Here 13 sheets that contain tin are compared by their work function and mean nearest-neighbour distance, each value calculated with PBEsol as implemented in GPAW 26.7.0.

| crystal | work function (eV) | mean nearest-neighbour distance (Å) |
|---|---|---|
| SnTe5 | 4.95 | 2.93 |
| HfSnTe4 | 5.18 | 2.87 |
| Hf3SnSe8 | 5.66 | 2.67 |
| Zr2SnTeSe3S2 | 5.43 | 2.63 |
| Sn2Te3Se | 5.09 | 2.84 |
| Zr3SnS8 | 6.49 | 2.56 |
| Ta3SnS8 | 5.24 | 2.47 |
| Nb3SnS8 | 5.46 | 2.47 |
| SiSnSe4 | 5.54 | 2.52 |
| GeSn2Te4Se2 | 5.16 | 2.75 |
| V3SnS8 | 5.67 | 2.38 |
| VSnTe4 | 4.95 | 2.71 |
| PtSnTe4 | 4.73 | 2.72 |

At the top of the range stands Zr3SnS8, with a work function of 6.49 eV. At the bottom stands PtSnTe4, with 4.73 eV. As a rule, though not without exceptions, a larger work function goes with a smaller mean nearest-neighbour distance in this table. Hf3SnSe8 runs against this trend. Its work function is larger than that of Ta3SnS8 (5.66 eV against 5.24 eV), yet its mean nearest-neighbour distance is larger (2.67 Å against 2.47 Å). We find a further exception in HfSnTe4 and VSnTe4. Although HfSnTe4 has the larger work function of the two, 5.18 eV compared with 4.95 eV, its mean nearest-neighbour distance (2.87 Å) is larger than that of VSnTe4 (2.71 Å). Averaged over the 7 crystals that contain tellurium, the work function comes to 5.07 eV, compared with 5.68 eV for the rest.